### Mean nearest-neighbour distance and formation energy of crystals that contain tantalum

The table lists the mean nearest-neighbour distance and formation energy of 15 crystals that contain tantalum, all calculated with PBE in VASP 6.6.1.

| crystal | structure | mean nearest-neighbour distance (Å) | formation energy (eV/atom) |
|---|---|---|---|
| Ba3Hf2TaO9 | P4/mmm | 2.2526 | -3.20 |
| Sc2TaNbO8 | Pmmm | 2.0108 | -3.11 |
| Ba2ZrTaO6 | P4/mmm | 2.2458 | -3.07 |
| Ca2TaSbO6 | I4/m | 2.1195 | -2.46 |
| TaNbP2O10 | Pm | 1.6562 | -2.18 |
| Sc2TaNbRu4Si4 | Pm | 2.5347 | -0.76 |
| TaCrP2 | Imm2 | 2.4227 | -0.60 |
| TaNbTl6Se8 | P-43m | 2.7449 | -0.60 |
| TaReB4 | P-6m2 | 1.9386 | -0.36 |
| TaW3Si8 | C2/m | 2.6338 | -0.35 |
| TaMn4Al8 | I4/mmm | 2.5322 | -0.25 |
| Ta2Co3Ru3 | Pmmm | 2.6395 | -0.20 |
| Ta3Cr2WC6 | P3 | 2.0377 | 0.05 |
| TaWSi2C4 | P3m1 | 1.9550 | 0.11 |
| TaBiC2 | P3m1 | 2.1960 | 0.69 |

Of the crystals in the table, TaNbTl6Se8 has the largest mean nearest-neighbour distance, at 2.7449 Å, and TaNbP2O10 the smallest, at 1.6562 Å. As far as this table goes, the formation energy does not follow the mean nearest-neighbour distance in any clear way. The mean nearest-neighbour distance hardly separates Sc2TaNbO8 (2.0108 Å) from Ta3Cr2WC6 (2.0377 Å), yet the formation energy does, at -3.11 eV/atom and 0.05 eV/atom.